We calculated the density, formation energy and volume per atom of 9 crystals that contain nitrogen with PBEsol in VASP. The results are collected in the table.

| crystal | density (g/cm³) | formation energy (eV/atom) | volume per atom (Å³) |
|---|---|---|---|
| SiC2N4 (Imma) | 3.680 | 0.59 | 7.0 |
| LiBeN (P2_1/c) | 1.978 | -0.95 | 8.4 |
| ScBN2 (Amm2) | 3.602 | -1.19 | 9.7 |
| GaB4As2N3 (R3m) | 5.017 | -0.12 | 10.1 |
| Sc3Al2BN6 (C2/m) | 3.758 | -1.32 | 10.4 |
| Sc4AlInN6 (C2/m) | 5.113 | -1.52 | 11.0 |
| LuAl2CNO (R-3m) | 6.367 | -1.63 | 11.8 |
| Y2In5N7 (R-3m) | 7.725 | -0.45 | 13.0 |
| MgMnGe2N4 (Cm) | 4.458 | -0.08 | 13.1 |

The volume per atom ranges from 7.0 Å³ for SiC2N4 to 13.1 Å³ for MgMnGe2N4. As a tendency, the volume per atom is larger for the crystals with a higher density.

Sc4AlInN6 does not follow this tendency: its density is higher than that of MgMnGe2N4 (5.113 g/cm³ compared with 4.458 g/cm³), yet its volume per atom is smaller (11.0 Å³ compared with 13.1 Å³). The density in g/cm³ is 1.6605 times the ratio of the mean atomic mass, in u, to the volume per atom, in Å³.